For 7 point defects in crystals that contain tin, the distance to the site's neighbours and change in volume per atom were calculated with r2SCAN+D3(BJ) using VASP 6.6.1, and the results are collected in the following table.

| crystal | crystal structure | defect | mean distance to neighbours (Å) | change in volume (%) |
|---|---|---|---|---|
| Hf2SnS6 | P-3m1 | Br-doped, cell of 36 atoms | 2.771 | 0.39 |
| PtSn2S6 | C2/m | Cl-doped, cell of 27 atoms | 2.710 | 0.93 |
| Sn2SeS3 | P3m1 | 25% P | 2.696 | -0.73 |
| GeSnS4 | P3m1 | 25% Cl | 2.676 | 5.15 |
| HfSnSe4 | P-3m1 | V-doped, cell of 36 atoms | 2.530 | -1.64 |
| HfSnS4 | P-3m1 | Nb-doped, cell of 24 atoms | 2.504 | -1.62 |
| SnF4 | I4/mmm | In-doped, cell of 25 atoms | 2.081 | 2.12 |

In this table, the distance to the site's neighbours and the change in volume per atom show no clear relation to each other. Little separates Sn2SeS3 with 25% P and GeSnS4 with 25% Cl in distance to the site's neighbours (2.696 Å and 2.676 Å), but their change in volume per atom clearly differs, at -0.73 % and 5.15 % respectively.